# Results for sheets that contain selenium: effective hole mass and band gap

The calculations used PBE+D3(BJ) as implemented in GPAW 26.7.0. They were carried out for 8 sheets that contain selenium. The table gives the resulting effective hole mass and band gap.

| crystal | form | hole mass (mₑ) | band gap (eV) |
|---|---|---|---|
| ZrHfSe4 | 2 layers | 0.176 | 0.31 |
| GeSn3Se8 | single layer | 0.342 | 0.42 |
| WMoSe3S | 2 layers | 1.229 | 1.09 |
| Ga4SeS3 | 3 layers | 3.112 | 1.53 |
| Hf3TeSe5 | single layer | 0.165 | 0.32 |
| Ga2InSe2S | single layer | 2.566 | 1.90 |
| Sn4TeSe4S3 | 2 layers | 0.397 | 0.56 |
| ZrHf2Se4S2 | 2 layers | 0.197 | 0.50 |

Crystals with a larger band gap mostly have a larger effective hole mass as well. Hf3TeSe5 does not fit this pattern when set beside ZrHfSe4. Its band gap is larger, 0.32 eV against 0.31 eV. Its effective hole mass is smaller, 0.165 mₑ against 0.176 mₑ. Split the table into the 5 crystals that contain sulfur and the others. The mean band gap is 1.12 eV in the first group. It is 0.35 eV in the second.